Here we look at 6 crystals with the wurtzite structure. For each one, the table gives the lattice parameter a and band gap as calculated with PBE using ABINIT 10.8.3.

```
crystal,a (Å),band gap (eV)
BeO,2.71,7.47
BeS,3.44,3.70
BeSe,3.65,3.31
BeTe,3.99,2.25
PtSi,3.64,0.00
HgO,3.81,0.00
```

One trend stands out: when the lattice parameter a is larger, the band gap is in most cases smaller. Looking closely, BeTe and PtSi do not fit the pattern. The lattice parameter a is 3.99 Å for BeTe and 3.64 Å for PtSi, while the band gap is 2.25 eV for BeTe and 0.00 eV for PtSi, so the band gap of BeTe is larger. Even with almost the same lattice parameter a, 3.65 Å for BeSe and 3.64 Å for PtSi, these two crystals differ clearly in band gap, at 3.31 eV and 0.00 eV.